## Properties of crystals that contain hafnium: Fermi velocity and density of states near the Fermi level

For 9 crystals that contain hafnium, the Fermi velocity and density of states near the Fermi level were calculated with PBE, using SIESTA, and are collected in the table. Structural relaxation had been carried out separately, with PBEsol, prior to these calculations. Values of mean atomic mass are taken from the formula and were not calculated.

```
crystal,structure,mean Fermi velocity (×10⁵ m/s),DOS within 0.2 eV of the Fermi level (states/eV per atom),mean atomic mass (u)
HfTiC2,Cmmm,5.896,0.249,62.59
HfTiCN,R3m,6.759,0.293,63.09
HfTiSi2,Cmmm,4.088,0.487,70.63
ZrHfCN,R3m,8.643,0.238,73.93
ZrHfCN,P4/mmm,8.666,0.231,73.93
HfTiGe2,Cmmm,3.874,0.458,92.90
HfTaC2,R-3m,7.582,0.272,95.87
ZrHfCu,I4mm,4.089,0.530,111.09
HfTaC,P3m1,3.066,0.917,123.82
```

ZrHfCN (P4/mmm) shows the highest Fermi velocity of the table and HfTaC the lowest. In general, the density of states near the Fermi level is lower where the Fermi velocity is higher. One exception is given by ZrHfCu and HfTiGe2, with values of Fermi velocity of 4.089 ×10⁵ m/s and 3.874 ×10⁵ m/s and values of density of states near the Fermi level of 0.530 states/eV per atom and 0.458 states/eV per atom. Here the crystal with the higher Fermi velocity, ZrHfCu, has the higher density of states near the Fermi level. The 3 crystals that contain nitrogen have a mean Fermi velocity of 8.023 ×10⁵ m/s, against 4.766 ×10⁵ m/s for the remaining crystals. The Fermi velocity decreases steadily down the group in the series HfTiC2 5.896 ×10⁵ m/s, HfTiSi2 4.088 ×10⁵ m/s, HfTiGe2 3.874 ×10⁵ m/s, in which only one element is varied.